**Crystals of space group I4/mcm: formation energy and mean nearest-neighbour distance from calculations**

The table below lists 8 crystals of space group I4/mcm with their formation energy and mean nearest-neighbour distance. All of these values come from PBE+D3(BJ) calculations run in CP2K.

```
crystal,formation energy (eV/atom),mean nearest-neighbour distance (Å)
Ba5Ge3H,-0.5945,2.8405
Sr5Ge3H,-0.6075,2.7072
Cd5Ge3H,0.2335,2.4215
Mg5Ge3H,-0.1769,2.3425
KInTe2,-0.7283,3.0474
Ca5Ge3H,-0.6852,2.5626
RbPb2I5,-1.2072,3.2860
KAlTe2,-0.8071,2.8555
```

If you scan the mean nearest-neighbour distance column, the top value belongs to RbPb2I5 with 3.2860 Å and the bottom value to Mg5Ge3H with 2.3425 Å. The formation energy and the mean nearest-neighbour distance mostly pull in opposite directions here. Where the formation energy is higher, the mean nearest-neighbour distance is usually smaller. Ba5Ge3H and Ca5Ge3H go against the trend. Ba5Ge3H has the higher formation energy of the two (-0.5945 eV/atom versus -0.6852 eV/atom), but its mean nearest-neighbour distance of 2.8405 Å is larger than the 2.5626 Å we get for Ca5Ge3H.